Results for crystals of space group I-4m2: Poisson's ratio, elastic constant C11, estimated Vickers hardness and elastic constant C12

Using SevenNet with SevenNet-l3i5, we calculated the Poisson's ratio, elastic constant C11, estimated Vickers hardness and elastic constant C12 of 13 crystals of space group I-4m2. The table summarizes the values.

| crystal | Poisson's ratio | C11 (GPa) | estimated Vickers hardness (GPa) | C12 (GPa) |
|---|---|---|---|---|
| AlGa2Sb3 | 0.2706 | 56.7 | 3 | 14.6 |
| In3SbP2 | 0.2831 | 78.6 | 4 | 24.2 |
| In3As2P | 0.2870 | 85.2 | 4 | 25.9 |
| Si2Sn3C | 0.3257 | 85.3 | 4 | 44.9 |
| AlGa4As4N | 0.3185 | 101.7 | 4 | 39.7 |
| AlGa2As3 | 0.2934 | 105.8 | 4 | 31.1 |
| Si3Ge5Sn2 | 0.3243 | 107.9 | 4 | 45.3 |
| Si2Ge3C | 0.3364 | 119.6 | 5 | 56.8 |
| Si9Sn | 0.2801 | 139.1 | 6 | 42.5 |
| AlGa2P3 | 0.2809 | 139.9 | 6 | 33.1 |
| Si9C | 0.2941 | 153.0 | 7 | 53.1 |
| Al3P2N | 0.2950 | 159.4 | 7 | 52.9 |
| AlGa2N3 | 0.2695 | 340.7 | 15 | 50.0 |

The highest elastic constant C12 in the table belongs to Si2Ge3C (56.8 GPa), and the lowest belongs to AlGa2Sb3 (14.6 GPa). The elastic constant C11 and the elastic constant C12 mostly move in the same direction. A crystal with a higher elastic constant C11 usually also has a higher elastic constant C12. One exception: AlGa2P3 has a higher elastic constant C11 than Si2Sn3C (139.9 GPa against 85.3 GPa), while the elastic constant C12 of AlGa2P3 is lower (33.1 GPa against 44.9 GPa). Of the crystals in the table, 3 contain carbon. Their mean elastic constant C12 is 51.6 GPa, while the remaining crystals average 35.9 GPa.